**Table of maximum shift of a host atom and defect formation energy for point defects in crystals that contain arsenic**

The table below covers 20 point defects in crystals that contain arsenic. Its columns give the maximum shift of a host atom and defect formation energy. None of these values was measured. They come from PBE calculations in GPAW.

```
crystal     crystal structure                                                                              defect  max. shift of a host atom (Å)  defect formation energy (eV)
CaZn2BiAs                P3m1                                          Zn vacancy (4-fold site), cell of 29 atoms                          0.377                          0.26
AlGa4As5                   Cm                                          Ga vacancy (site 4 of 4), cell of 29 atoms                          0.258                          3.40
Li3As                  P6/mmm                                          Li vacancy (6-fold site), cell of 31 atoms                          0.290                          1.04
GaAs                NiAs type                                                        Ga vacancy, cell of 35 atoms                          0.278                          1.29
AlGa5As6                   Cm                                                    F interstitial, cell of 37 atoms                          0.416                         −2.09
Al2GaAs2P                P3m1                          As-on-Al antisite (next to 3 As and 1 P), cell of 24 atoms                          0.136                          2.29
GaAlAs2                 P-4m2                                                        Ga vacancy, cell of 31 atoms                          0.143                          3.60
GaB2As3                  Imm2                                          As vacancy (3-fold site), cell of 29 atoms                          2.556                          2.08
AlAs              zinc blende                                                   Li interstitial, cell of 55 atoms                          0.058                          0.27
In6As5P                  P3m1                                    P-on-As antisite (site 2 of 5), cell of 36 atoms                          0.071                          0.00
Al4As3P                  Amm2                                                    H interstitial, cell of 33 atoms                          0.494                          1.85
LiCrAsBr                 P3m1                                                        Cr vacancy, cell of 35 atoms                          0.156                          0.86
GaInAs2                 P-4m2        Ga-on-As antisite, +1.5% biaxial strain in the (001) plane, cell of 32 atoms                          0.145                          1.81
Al3GaB2As6                 Cm                                          As vacancy (site 2 of 6), cell of 35 atoms                          0.481                          2.63
AlGa2As3                I-4m2  As vacancy (next to 4 Ga), +1% biaxial strain in the (001) plane, cell of 29 atoms                          0.530                          3.34
As                       R-3m                                                   As interstitial, cell of 33 atoms                          1.417                          2.66
Ga3SbAs2                 P3m1                                                    F interstitial, cell of 37 atoms                          0.260                         −2.13
Na2LiGaAs2               Cmce                                          As vacancy (site 2 of 2), cell of 23 atoms                          0.164                          2.28
GaIn3As4                P-43m                                                 In-on-As antisite, cell of 32 atoms                          0.137                          2.12
AlGa2SbAs2               Imm2                                         As vacancy (next to 4 Ga), cell of 29 atoms                          0.561                          3.10
```

Of all crystals here, the Ga vacancy in GaAlAs2 has the highest defect formation energy: 3.60 eV. The F interstitial in Ga3SbAs2 has the lowest defect formation energy: −2.13 eV. Knowing the maximum shift of a host atom of a crystal in this table does not tell you much about its defect formation energy. Compare the Ga vacancy in AlGa4As5 with the F interstitial in Ga3SbAs2. The maximum shift of a host atom is almost equal (0.258 Å and 0.260 Å). The defect formation energy is not: 3.40 eV for the Ga vacancy in AlGa4As5, −2.13 eV for the F interstitial in Ga3SbAs2. We treat the defects as neutral. Atoms added or removed are exchanged with the pure elements, and the energies are given on that basis.